## Calculated ionisation energy, mean nearest-neighbour distance and band gap for films that contain arsenic

Listed below are 15 films that contain arsenic with their ionisation energy, mean nearest-neighbour distance and band gap, all calculated in GPAW 26.7.0 with PBEsol.

| crystal | crystal structure | film | ionisation energy (eV) | mean nearest-neighbour distance (Å) | band gap (eV) |
|---|---|---|---|---|---|
| CaYAsS(110) | P4/mmm | 8.5 Å | 3.954 | 2.8105 | 0.337 |
| InAs(110) | zinc blende | 12.9 Å | 4.863 | 2.6182 | 0.562 |
| In3SbAsP(100) | Imm2 | 10.9 Å | 4.670 | 2.6133 | 0.492 |
| In3AsP2(100) | I-4m2 | 8.4 Å | 5.087 | 2.5393 | 1.080 |
| CdSnAs2(11-20) | R-3m | 4.0 Å | 5.087 | 2.5210 | 1.123 |
| Cd4AsPCl2(11-20) | – | 9 Å, As at the surface | 5.217 | 2.5088 | 0.833 |
| Li2AlAuAs2(11-20) | R3m | 4.3 Å | 4.619 | 2.5031 | 1.771 |
| Al2GaAs3(010) | Imm2 | 18.1 Å | 5.184 | 2.4525 | 0.860 |
| MgGeAs2(110) | I-42d | 8.4 Å | 5.195 | 2.4468 | 0.820 |
| AlInAsP(11-20) | P3m1 | 8.2 Å | 5.484 | 2.4142 | 1.607 |
| Al5As4P(100) | Imm2 | 8.0 Å | 5.468 | 2.4030 | 1.145 |
| CuAsS(010) | Pnma | 5.6 Å | 4.954 | 2.1979 | 0.877 |
| InBAs2(11-20) | P3m1 | 3.8 Å | 5.213 | 2.1441 | 0.865 |
| Al2BAsP2(100) | I-4m2 | 3.6 Å | 5.033 | 2.1130 | 1.433 |
| KAsF6(11-20) | R-3 | 11.1 Å | 9.560 | 1.8970 | 5.042 |

A larger mean nearest-neighbour distance mostly goes with a smaller band gap. Compared with InBAs2(11-20), Li2AlAuAs2(11-20) has the larger mean nearest-neighbour distance (2.5031 Å against 2.1441 Å) and still the larger band gap (1.771 eV against 0.865 eV). The tendency also fails for In3AsP2(100) compared with MgGeAs2(110). Although In3AsP2(100) has a larger mean nearest-neighbour distance, 2.5393 Å against 2.4468 Å, its band gap is larger: 1.080 eV against 0.820 eV. The mean nearest-neighbour distance ranges from 1.8970 Å for KAsF6(11-20) to 2.8105 Å for CaYAsS(110).